The table lists 12 point defects in crystals that contain carbon with their outward shift of the neighbours, gap between filled and empty levels and maximum shift of a host atom. Every value comes from my GFN1-xTB calculations in tblite 0.8.0.

```
crystal    crystal structure                                                                               defect  mean outward shift of neighbours (Å)  gap between filled and empty levels (eV)  max. shift of a host atom (Å)
SiC2                    P3m1  C vacancy (site 1 of 4), −1.2% biaxial strain in the (0001) plane, cell of 23 atoms                                  0.38                                       1.7                          0.560
TiSi4C5                 P3m1                                           Si vacancy (site 1 of 4), cell of 39 atoms                                  0.26                                       0.1                          1.147
Si7SnC8                   Pm                                           Si vacancy (site 1 of 7), cell of 31 atoms                                  0.25                                       0.1                          0.299
Si4SnC5                  R3m                                    Sn-on-Si antisite (site 3 of 4), cell of 40 atoms                                  0.18                                       1.7                          0.181
Si5PbC6                   Pm                                            C vacancy (site 1 of 6), cell of 23 atoms                                  0.14                                       0.0                          0.716
Si6SnC                 P-42m                                                          C vacancy, cell of 31 atoms                                 -0.07                                       0.0                          0.307
Si4GeC5                I-4m2                                                  Si-on-Ge antisite, cell of 50 atoms                                 -0.07                                       2.0                          0.075
Si2GeSnC4                 Pm                                                  Ge-on-Sn antisite, cell of 32 atoms                                 -0.11                                       1.8                          0.136
GeC                        –                                                   C vacancy, sheet, cell of 31 atoms                                 -0.13                                       0.8                          0.760
SiC3                     R3m        C-on-Si antisite, −0.75% biaxial strain in the (0001) plane, cell of 28 atoms                                 -0.21                                       2.3                          0.214
Si5SnC6                 P3m1                                     C-on-Si antisite (site 4 of 5), cell of 48 atoms                                 -0.24                                       1.6                          0.304
SiC                     Cmmm                                                   C-on-Si antisite, cell of 28 atoms                                 -0.29                                       0.2                          0.298
```

There is a loose tendency for crystals with a larger maximum shift of a host atom to have a smaller gap between filled and empty levels. Compare the C vacancy in SiC2 with the C-on-Si antisite in SiC. The maximum shift of a host atom of the C vacancy in SiC2 is 0.560 Å, that of the C-on-Si antisite in SiC 0.298 Å, but the gap between filled and empty levels of the C vacancy in SiC2, 1.7 eV, is larger than that of the C-on-Si antisite in SiC, 0.2 eV. The spread in maximum shift of a host atom is set by the Si vacancy in TiSi4C5, at 1.147 Å, and the Si-on-Ge antisite in Si4GeC5, at 0.075 Å.